Calculation of mean nearest-neighbour distance, band gap and density for crystals of space group R3m

For 9 crystals of space group R3m, the mean nearest-neighbour distance, band gap and density were calculated with r2SCAN using the unnamed code, and the values are given below. Unlike the other columns, the mean atomic mass follows directly from the formula.

| crystal | mean atomic mass (u) | mean nearest-neighbour distance (Å) | band gap (eV) | density (g/cm³) |
|---|---|---|---|---|
| Cd5SeS4 | 77 | 2.55 | 1.185 | 4.9 |
| Al2GaInBAs5 | 62 | 2.37 | 0.000 | 4.7 |
| ZrSnS3 | 61 | 2.51 | 1.034 | 3.9 |
| Sc3HfCu8 | 68 | 2.60 | 0.000 | 7.7 |
| Sc3HfIr8 | 154 | 2.74 | 0.000 | 15.4 |
| ZnGeN2 | 42 | 1.87 | 0.000 | 6.0 |
| GeSnTeSe | 99 | 2.83 | 0.546 | 5.9 |
| Cu3AgSO | 58 | 1.95 | 1.366 | 5.8 |
| GaB6P7 | 25 | 1.99 | 0.000 | 3.3 |

Of all entries, GeSnTeSe has the largest mean nearest-neighbour distance, at 2.83 Å, while ZnGeN2 has the smallest, at 1.87 Å. Crystals with a higher mean atomic mass tend to have a larger mean nearest-neighbour distance as well. One exception is given by Cd5SeS4, whose mean atomic mass (77 u) is higher than that of Sc3HfCu8 (68 u) while its mean nearest-neighbour distance (2.55 Å) is smaller than that of Sc3HfCu8 (2.60 Å).